**Table of density of states near the Fermi level and maximum atomic spin moment for crystals that contain manganese**

This table gives 15 crystals that contain manganese with their density of states near the Fermi level and maximum atomic spin moment, calculated in FLEUR with WC. All structures had been relaxed with PBEsol before these calculations.

\begin{tabular}{lrrr}
\hline
crystal & structure & DOS within 0.2 eV of the Fermi level (states/eV per atom) & max. spin moment of an atom (μB) \\
\hline
NbMn2Al & Heusler & 0.8 & 1.13 \\
Mn3CdGe2 & P6/mmm & 0.7 & 2.29 \\
MnFeCoNi5 & Pmm2 & 0.8 & 3.00 \\
MnPt5 & Cmmm & 1.1 & 3.67 \\
MnAs & NiAs type & 0.7 & 2.50 \\
MnAlNiIr & Pmmm & 0.4 & 3.37 \\
MnNi2Sb & P6\_3/mmc & 0.6 & 3.66 \\
MnCoSn2 & Heusler & 1.5 & 2.47 \\
MnCdFePb & P4mm & 0.9 & 3.56 \\
MnCoAg2O4 & I-4m2 & 0.7 & 3.39 \\
MnFe2Ni5Pt2 & P4mm & 1.3 & 3.05 \\
MnFePdPt & Pmm2 & 0.9 & 3.53 \\
MnFe3Co2 & P-3m1 & 1.0 & 2.60 \\
MnPt3 & Cu3Au type & 0.8 & 3.60 \\
MnNiSb & half-Heusler & 0.2 & 3.57 \\
\hline
\end{tabular}

No clear relation between density of states near the Fermi level and maximum atomic spin moment shows in this table. MnPt5 has the largest maximum atomic spin moment at 3.67 μB. NbMn2Al has the smallest maximum atomic spin moment at 1.13 μB.